# Band gaps of crystals of four elements

FLEUR calculations with PW91 gave the band gaps of the 13 crystals of four elements set out in the table. These runs used structures relaxed previously with r2SCAN. Mean atomic masses are worked out from the formulae alone and are not part of the computed results. Expect the PW91 band gaps to fall short of measured values, as they usually do.

```
crystal,mean atomic mass (u),band gap (eV)
Si2GeSnO8 (Immm),31.29,2.607
RbKCa2F6 (Fm-3m),31.87,6.494
ScInCu2O4 (C2/m),43.86,1.194
ZrTiSn2O6 (Fm-3m),47.25,1.818
CdGeCO (P3m1),53.26,0.000
Mg2ZnCdSe4 (P4/mmm),67.79,0.000
BaSrHf2O6 (P4/mmm),67.79,3.748
Lu2BeP2S (P-6m2),75.49,0.893
TaSiSnC (Pmm2),84.94,0.000
ZrTiTa2Si2 (Amm2),92.86,0.000
MgPbTeSe (P3m1),109.52,0.827
In5Ag4AuSn2 (Cm),120.00,0.000
AuPdSn4Bi4 (C2),161.41,0.000
```

Mean atomic mass hardly separates Si2GeSnO8 from RbKCa2F6 (31.29 u and 31.87 u), whereas band gap does so clearly (2.607 eV and 6.494 eV). Where the mean atomic mass is higher, the band gap is mostly smaller, though not in every case.

Compare MgPbTeSe and CdGeCO. Although MgPbTeSe has the higher mean atomic mass (109.52 u, with 53.26 u for CdGeCO), its band gap is larger, at 0.827 eV against 0.000 eV. BaSrHf2O6 and ScInCu2O4 are a further exception: BaSrHf2O6 has the higher mean atomic mass (67.79 u against 43.86 u), yet its band gap is larger, at 3.748 eV against 1.194 eV.